For this exercise we took 14 crystals of space group I-42m that contain sulfur and calculated their band gaps with PBEsol, using Quantum ESPRESSO. The results are in the table. The mean atomic mass depended only on the formula, so it was not part of the calculated results.

| crystal | band gap (eV) | mean atomic mass (u) |
|---|---|---|
| Na3AsS4 | 2.12 | 34.02 |
| Na2SrGeS4 | 2.45 | 41.81 |
| Na2SrSnS4 | 2.33 | 47.57 |
| FeCu2GeS4 | 0.00 | 47.98 |
| Li2GePbS4 | 2.18 | 52.74 |
| Zn2GaAgS4 | 1.45 | 54.57 |
| CdCu2GeS4 | 0.38 | 55.05 |
| MgAg2GeS4 | 0.77 | 55.11 |
| MnAg2SnS4 | 0.00 | 64.70 |
| InCd2CuS4 | 0.24 | 66.43 |
| SrCaPb2S6 | 0.00 | 73.45 |
| Au3AsS4 | 0.00 | 99.26 |
| Au2HgGeS4 | 0.00 | 99.42 |
| Pt4Te3S | 0.00 | 149.40 |

Next we compared the band gap with the mean atomic mass. Crystals with a larger band gap mostly had a lower mean atomic mass, though not in every case. Not all crystals followed this. Compared with FeCu2GeS4, MgAg2GeS4 had a larger band gap, 0.77 eV against 0.00 eV, and still a higher mean atomic mass, 55.11 u against 47.98 u. It was also useful to average by group. For the 3 crystals that contain sodium, the mean band gap came to 2.30 eV, compared with 0.46 eV for the remaining crystals.